The table lists the density of states near the Fermi level and volume per atom of 15 crystals of space group P-3m1 that contain sulfur, calculated with r2SCAN in VASP 6.6.1.

| crystal | DOS within 0.2 eV of the Fermi level (states/eV per atom) | volume per atom (Å³) |
|---|---|---|
| Be2PbS3 | 0.068 | 16.43 |
| Hg2PbS3 | 0.120 | 22.75 |
| PdPtS2 | 0.380 | 16.55 |
| NaCu4S4 | 0.251 | 16.72 |
| Nb2BiSbS4 | 0.197 | 21.59 |
| Y2AsTe2S | 0.800 | 25.59 |
| Cu4AgS4 | 0.239 | 16.82 |
| SbAs2Te2S | 0.465 | 25.00 |
| Y2NbTe2S | 0.722 | 24.23 |
| In3Te2S | 0.414 | 27.61 |
| Bi2SbS3 | 0.509 | 24.29 |
| GaAuS2 | 0.236 | 17.92 |
| Y2SbTe2S | 0.538 | 28.21 |
| LiCu4S4 | 0.240 | 15.84 |
| Bi2SbTe2S | 0.575 | 29.63 |

Ordered by volume per atom, the crystals fall roughly into the same order of density of states near the Fermi level. Hg2PbS3 is an exception: its volume per atom is larger than that of PdPtS2 (22.75 Å³ against 16.55 Å³), yet its density of states near the Fermi level is lower (0.120 states/eV per atom against 0.380 states/eV per atom). Comparing In3Te2S with Y2NbTe2S gives a further deviation, since In3Te2S combines the larger volume per atom (27.61 Å³, against 24.23 Å³ for Y2NbTe2S) with the lower density of states near the Fermi level (0.414 states/eV per atom, against 0.722 states/eV per atom).